**The lattice parameter a and minimum direct gap of crystals of space group Fmm2**

The table lists the lattice parameter a and minimum direct gap of 7 crystals of space group Fmm2, all calculated with r2SCAN+D3(BJ) in VASP.

| crystal | a (Å) | minimum direct gap (eV) |
|---|---|---|
| ZrHf2TiBr4N4 | 7.04 | 1.76 |
| AlB7As8 | 6.91 | 0.85 |
| AlB7P8 | 6.59 | 0.93 |
| AlB6N7 | 6.47 | 4.24 |
| InB6N7 | 6.45 | 3.89 |
| ScB6N7 | 6.13 | 2.91 |
| AlB7N8 | 5.17 | 4.33 |

At the top of the range in minimum direct gap stands AlB7N8 with 4.33 eV. At the bottom stands AlB7As8 with 0.85 eV. The table shows a tendency for the minimum direct gap to decrease as the lattice parameter a increases. One exception involves AlB6N7 and ScB6N7. Although AlB6N7 has the larger lattice parameter a, with 6.47 Å against 6.13 Å, its minimum direct gap of 4.24 eV is larger than that of ScB6N7, 2.91 eV.